### Computed maximum atomic spin moments for a set of crystals that contain nickel

We calculate the maximum atomic spin moments of 17 crystals that contain nickel with r2SCAN, using VASP 6.6.1, and collect the results in the table below. The structures come from an earlier relaxation with PBE+U, not with the method used here. The formula alone fixes the mean atomic mass, so this column does not come from the calculations.

| crystal | max. spin moment of an atom (μB) | mean atomic mass (u) |
|---|---|---|
| Li2V2NiO7 (P2_1) | 1.67 | 23.9 |
| Li4Ti5Ni3O16 (Cm) | 1.62 | 25.0 |
| K2Ni3Si5O14 (P-1) | 1.69 | 25.8 |
| Li2AlNi3O6 (C2) | 1.58 | 26.1 |
| Fe2NiF6 (P4_2/mnm) | 3.69 | 31.6 |
| Cr2Fe3NiO8 (C2/m) | 3.90 | 32.7 |
| MnCoNiO4 (Imma) | 3.08 | 33.8 |
| Ni9Cu3O16 (P-4m2) | 1.75 | 34.8 |
| MnNiMo2O8 (C2/m) | 4.45 | 36.1 |
| SrNi2As2O8 (R-3) | 1.69 | 37.1 |
| VNi3Cu4O8 (R-3m) | 1.55 | 38.1 |
| RbKNiO2 (C2/c) | 1.59 | 43.1 |
| Sr3Ni2O6 (R-3c) | 1.64 | 43.3 |
| InNi2SbO6 (R3) | 1.65 | 45.0 |
| Tl2NiC2O6 (R-3) | 1.72 | 53.4 |
| TlNiOF3 (P2_1) | 1.70 | 56.0 |
| Ba2NiWO6 (Fm-3m) | 1.70 | 61.3 |

The maximum atomic spin moment and the mean atomic mass show no clear relation in this table. The maximum atomic spin moment ranges from 1.55 μB for VNi3Cu4O8 up to 4.45 μB for MnNiMo2O8. A similar maximum atomic spin moment does not guarantee a similar mean atomic mass: Li2V2NiO7 and TlNiOF3 have 1.67 μB and 1.70 μB, but 23.9 u and 56.0 u.